### Calculated band gap and effective hole mass of crystals of four elements

Here is what I got for 10 crystals of four elements. The table lists their band gap and effective hole mass, all calculated with LDA in GPAW 26.7.0. I took the crystal structures from an earlier relaxation with PBE+D3(BJ) and did not relax them again.

| crystal | structure | band gap (eV) | hole mass (mₑ) |
|---|---|---|---|
| ZrHf2Se3S3 | Cm | 0.30 | 0.2 |
| SiGe5AsP5 | Cm | 0.31 | 0.3 |
| ZrHf3Se3S5 | Pm | 0.33 | 0.3 |
| Al2GaIn3Se6 | Cm | 0.92 | 0.3 |
| Al2Ga5InS8 | P3m1 | 1.14 | 0.5 |
| Hf2Sn2SeS7 | P3m1 | 0.40 | 0.6 |
| AgSbP2Se6 | C2 | 0.78 | 0.6 |
| Bi2SeSCl2 | Pmc2_1 | 1.54 | 0.8 |
| Mo4TeSeS6 | Pm | 0.43 | 0.9 |
| SiGeCO2 | C222_1 | 2.02 | 1.0 |

The band gap and the effective hole mass follow each other fairly well: a larger band gap mostly means a larger effective hole mass, with some exceptions. It doesn't hold for every pair. For Al2GaIn3Se6 I get a band gap of 0.92 eV and an effective hole mass of 0.3 mₑ, for Hf2Sn2SeS7 a band gap of 0.40 eV and an effective hole mass of 0.6 mₑ, so Al2GaIn3Se6 has the larger band gap but its effective hole mass is smaller. A further case is Al2Ga5InS8 against Mo4TeSeS6. Although Al2Ga5InS8 has the larger band gap (1.14 eV vs. 0.43 eV), the effective hole mass of Al2Ga5InS8 is smaller than that of Mo4TeSeS6, 0.5 mₑ vs. 0.9 mₑ. The effective hole mass ranges from 0.2 mₑ for ZrHf2Se3S3 up to 1.0 mₑ for SiGeCO2.

I would expect the measured band gaps to be larger, since LDA usually underestimates them.